A table of crystals that contain lutetium and their band gap and minimum optical phonon frequency

We calculated the band gap and minimum optical phonon frequency of 10 crystals that contain lutetium. The method was LDA, and the program was VASP. The results fill the table below.

```
crystal                band gap (eV)  min. optical phonon at Γ (cm⁻¹)
LuTaO4 (I-4m2)                  2.63                            68.75
La2LuAlO6 (R-3)                 4.19                            49.56
LuYO3 (P3m1)                    4.30                           127.74
Lu2ScGaSe6 (P-6m2)              0.00                          −126.36
LaLuAl2O6 (R32)                 4.89                          −132.47
LaLuN2 (P4/mmm)                 0.00                          −441.35
Lu2ScGaS6 (P-6m2)               0.61                          −122.17
LuIn3 (Cu3Au type)              0.00                            91.95
Lu2O3 (P-3m1)                   4.48                           110.51
LuPtBi (half-Heusler)           0.00                           123.80
```

There is no obvious pattern between the band gap and the minimum optical phonon frequency in these data. The 5 crystals that contain oxygen have a mean band gap of 4.10 eV. The others average 0.12 eV.

The band gaps here come from LDA. Such values are usually smaller than measured ones. The table lists phonon frequencies. Negative values are a common way to write imaginary frequencies. Where they appear, the structure is unstable in this form.